The gap between filled and empty levels and maximum shift of a host atom of oxygen vacancies

The following table lists 9 oxygen vacancies together with their gap between filled and empty levels and maximum shift of a host atom, values that were obtained from PBE calculations carried out in VASP.

| crystal | crystal structure | defect | gap between filled and empty levels (eV) | max. shift of a host atom (Å) |
|---|---|---|---|---|
| ZrTiPb2O6 | Amm2 | O vacancy (next to 1 Zr), cell of 29 atoms | 0.6 | 0.635 |
| HfSiO4 | Cmmm | O vacancy (next to 2 Si), cell of 23 atoms | 0.3 | 0.353 |
| HfSnO4 | Pmn2_1 | O vacancy (next to 2 Hf and 1 Sn), cell of 23 atoms | 1.5 | 0.323 |
| ZrHfTi2O8 | Cmm2 | O vacancy (site 4 of 4), cell of 23 atoms | 0.0 | 0.288 |
| Al3GaO6 | R3 | O vacancy (site 2 of 2), cell of 39 atoms | 2.8 | 0.202 |
| Mg2Zn2CdO5 | R3m | O vacancy (next to 1 Mg and 3 Zn), cell of 29 atoms | 0.0 | 0.116 |
| WO3 | ReO3 type | O vacancy, cell of 31 atoms | 0.0 | 0.104 |
| HfO2 | P4_2/mnm | O vacancy, cell of 23 atoms | 1.1 | 0.058 |
| MgO | zinc blende | O vacancy, cell of 31 atoms | 2.2 | 0.016 |

In this table, the gap between filled and empty levels and the maximum shift of a host atom do not appear to be related in any clear way.